**Worked example: ionisation energy, minimum direct gap and electron affinity of films that contain gallium**

The table below lists the ionisation energy, minimum direct gap and electron affinity of 11 films that contain gallium, all calculated with PBE+D3(BJ) in Quantum ESPRESSO. A separate method, PBEsol, was used to relax the crystal structures before these calculations were run.

| crystal | crystal structure | film | ionisation energy (eV) | minimum direct gap (eV) | electron affinity (eV) |
|---|---|---|---|---|---|
| GaInSbN(11-20) | P3m1 | 7.7 Å | 4.5 | 0.358 | 4.309 |
| AlGaSbAs(11-20) | R3m | 8.3 Å | 4.9 | 1.108 | 4.075 |
| GaAlSb2(11-20) | P3m1 | 8.7 Å | 4.9 | 1.269 | 3.941 |
| Ga2PN(11-20) | P3m1 | 7.0 Å | 5.3 | 1.130 | 4.176 |
| Al2GaAs2P(11-20) | P3m1 | 7.9 Å | 5.3 | 1.415 | 4.204 |
| GaInP2(100) | Pmn2_1 | 4.0 Å | 5.5 | 1.862 | 3.662 |
| GaN(110) | zinc blende | 11.1 Å | 5.7 | 1.633 | 4.146 |
| Li2Ga2S3O(11-20) | – | 8 Å, O at the surface | 5.8 | 2.288 | 3.476 |
| Li2Ga2TeS3(11-20) | – | 8 Å, Te at the surface | 5.8 | 1.726 | 4.044 |
| Li2Ga2SeS3(11-20) | – | 8 Å, Se at the surface | 6.0 | 2.000 | 3.993 |
| LiGaS2(11-20) | – | 8 Å, S at the surface | 6.1 | 2.155 | 3.926 |

The ionisation energy and the minimum direct gap tend to rise together in this table, although not without exception. Compared with Li2Ga2S3O(11-20), Li2Ga2SeS3(11-20) has the higher ionisation energy (6.0 eV against 5.8 eV), yet its minimum direct gap of 2.000 eV is smaller than the 2.288 eV of Li2Ga2S3O(11-20). The highest ionisation energy in this table is that of LiGaS2(11-20), 6.1 eV, while the lowest is that of GaInSbN(11-20), 4.5 eV. Averaged over the 3 crystals that contain antimony, the ionisation energy is 4.8 eV, compared with 5.7 eV for the remaining crystals.